The table below lists the density and mean nearest-neighbour distance of 6 crystals that contain nitrogen, calculated with r2SCAN+rVV10 in VASP 6.6.1. Unlike the other columns, the mean atomic mass comes from the chemical formula, not from the calculations.

```
crystal         density (g/cm³)  mean atomic mass (u)  mean nearest-neighbour distance (Å)
ScB2N3 (Cmcm)               3.3                 18.10                                 1.57
BN (NiAs type)              3.8                 12.41                                 1.75
Ga2PN (P-4m2)               5.0                 46.11                                 2.10
Al2PN (P4/mmm)              3.3                 24.74                                 2.30
Ga2PN (P4/mmm)              5.8                 46.11                                 2.36
In2BrN (P-6m2)              5.2                 80.89                                 2.48
```

There is a clear tendency in the table. Crystals whose density is higher usually have a mean atomic mass that is higher. One pair that goes against it is BN (density 3.8 g/cm³, mean atomic mass 12.41 u) and Al2PN (density 3.3 g/cm³, mean atomic mass 24.74 u). BN has the higher density, yet its mean atomic mass is lower. Al2PN has heavier atoms, yet it is less dense than BN. The reason is that its atoms take up more room, 12.33 Å³ against 5.37 Å³ per atom, and density is mean atomic mass over volume per atom.